Results for crystals that contain selenium: minimum direct gaps

For 18 crystals that contain selenium, the minimum direct gaps given here were obtained from calculations with r2SCAN, performed in VASP. The calculations rest on crystal structures obtained beforehand by relaxation with r2SCAN+D3(BJ). Of the quantities listed, the mean atomic mass alone is taken from the formula and not from the calculations.

```
crystal     structure  minimum direct gap (eV)  mean atomic mass (u)
Se2C           rutile                     2.50                 56.65
Mo4SeS7            Cm                     1.54                 57.27
P8TeSe11           P1                     1.84                 62.20
Sn2SeS3          C2/m                     1.51                 68.76
GaSe           P6_3mc                     1.42                 74.35
WMo3Se4S4         R3m                     1.60                 76.32
Ga2In2Se3S       P3m1                     1.08                 79.76
ZrSe2             R3m                     1.10                 83.06
MoSe2             R3m                     1.56                 84.63
SnSe2       CdI2 type                     1.48                 92.22
HfSeS             R3m                     1.28                 96.51
WMoSe4           C2/m                     1.45                 99.28
Ga4Tl4Se7S       P3m1                     0.36                105.08
Sb4Te3Se3          Cm                     0.24                110.68
HfSe2            R-3m                     1.76                112.14
W2TeSe2S         P3m1                     0.85                114.21
Bi2Te2Se           Cm                     0.68                150.43
Bi2Te2Se          R3m                     0.82                150.43
```

Among the crystals in the table, Se2C has the largest minimum direct gap, at 2.50 eV, and Sb4Te3Se3 has the smallest minimum direct gap, at 0.24 eV. A larger minimum direct gap is, for the most part, accompanied by a lower mean atomic mass. A counterexample is provided by HfSe2 and Ga2In2Se3S. With a minimum direct gap of 1.76 eV, HfSe2 exceeds the 1.08 eV of Ga2In2Se3S in this respect, yet its mean atomic mass is higher: 112.14 u, as opposed to 79.76 u for Ga2In2Se3S. On average, the minimum direct gap is 0.89 eV for the 5 crystals that contain tellurium and 1.43 eV for the others.